# Results for crystals that contain oxygen: formation energy, net spin moment per atom, bulk modulus and Young's modulus

This step of the workflow collects the formation energy, net spin moment per atom, bulk modulus and Young's modulus of 6 crystals that contain oxygen, each calculated with PBE using VASP.

| crystal | formation energy (eV/atom) | net moment per atom (μB) | bulk modulus (GPa) | Young's modulus (GPa) |
|---|---|---|---|---|
| MgCoO2 (P3m1) | -1.6482 | 0.8 | 125.1 | 104.9 |
| Gd2O3 (P-3m1) | -3.4447 | 2.8 | 134.0 | 109.3 |
| MnCdO2 (C2/m) | -1.1484 | 0.0 | 136.2 | 111.5 |
| SrCo3O4 (Pm-3m) | -0.7799 | 1.1 | 138.6 | 75.2 |
| Ba2NbRuO6 (Fm-3m) | -2.4527 | 0.1 | 165.4 | 219.0 |
| CrFeO3 (R3c) | -1.6332 | 0.0 | 199.2 | 234.3 |

The highest Young's modulus in the table belongs to CrFeO3 (234.3 GPa), and the lowest to SrCo3O4 (75.2 GPa). As a general tendency, the net spin moment per atom and the Young's modulus move in opposite directions: crystals whose net spin moment per atom is larger usually have a lower Young's modulus. One exception is Gd2O3 compared with MgCoO2: its net spin moment per atom is larger, 2.8 μB against 0.8 μB, but its Young's modulus of 109.3 GPa is higher than the 104.9 GPa of MgCoO2.